# Lattice parameter b and Drude plasma energy of crystals of space group Pmmm

The table below lists the lattice parameter b and Drude plasma energy of 12 crystals of space group Pmmm, all calculated with r2SCAN in the unnamed plane-wave code.

```
crystal,b (Å),Drude plasma energy (eV)
TiTaAl2,4.076,5.20
CoNiW2,3.705,5.54
TiTaCu2,3.797,5.96
TiNbCu2,3.867,5.97
Ta2CoNi,3.662,6.19
Al5Ru,3.697,6.75
Al5Ir,3.795,7.72
Al3Ni,3.621,7.83
PtRu3,3.829,8.11
AlCu3,3.396,8.63
Al3Ag,4.033,9.54
Al5Cu,3.907,9.96
```

Of all the crystals in the table, Al5Cu has the highest Drude plasma energy (9.96 eV) and TiTaAl2 the lowest (5.20 eV). In this table we could not see any clear relation between the Drude plasma energy and the lattice parameter b. For the 3 crystals in the table that contain titanium, the mean Drude plasma energy comes to 5.71 eV. For all the others it is 7.81 eV.